**Calculated substitution energy and change in volume per atom for selenium-doped crystals**

Listed below are 13 selenium-doped crystals. Their substitution energy and change in volume per atom were calculated in UPET with PET-MAD-S 1.6.

| crystal | crystal structure | defect | substitution energy (eV) | change in volume (%) |
|---|---|---|---|---|
| HfTaN2 | P-6m2 | Se-doped, cell of 36 atoms | 5.42 | 4.359 |
| Ti2N | I4_1/amd | Se-doped, cell of 30 atoms | 4.85 | 4.893 |
| Ir2P | antifluorite | Se-doped, cell of 24 atoms | 3.16 | 1.552 |
| LaIrP | I4_1md | Se-doped, cell of 30 atoms | 0.26 | 0.854 |
| SnS | Pnma | Se-doped, cell of 32 atoms | 0.14 | 0.716 |
| Ga5SbAs4 | R3m | Se-doped, cell of 30 atoms | 0.06 | 1.003 |
| Ga3AsPN | P3m1 | Se-doped, cell of 24 atoms | −0.06 | 2.200 |
| GaIn2Sb3 | Imm2 | Se-doped, cell of 30 atoms | −0.29 | −0.471 |
| Al2Ga3As2P3 | Cm | Se-doped, cell of 30 atoms | −0.37 | 0.242 |
| Ga4As3N | P-43m | Se-doped, cell of 32 atoms | −0.53 | 0.581 |
| BaZn2P2 | I4/mmm | Se-doped, cell of 25 atoms | −0.63 | 0.777 |
| Hf5Te4 | I4/m | Se-doped, cell of 27 atoms | −0.64 | −1.034 |
| NbTe2 | C2/m | Se-doped, cell of 27 atoms | −0.67 | −1.154 |

- Mostly, a crystal with a larger change in volume per atom also has a higher substitution energy.
- Se-doped Ga3AsPN and Se-doped LaIrP go against this. Se-doped Ga3AsPN has the larger change in volume per atom (2.200 % against 0.854 %) but a lower substitution energy (−0.06 eV against 0.26 eV).
- A further exception: although the change in volume per atom of Se-doped BaZn2P2 (0.777 %) is larger than that of Se-doped GaIn2Sb3 (−0.471 %), the substitution energy of Se-doped BaZn2P2 (−0.63 eV) is lower than that of Se-doped GaIn2Sb3 (−0.29 eV).

Defect energies are for neutral defects, with atoms exchanged with the pure elements.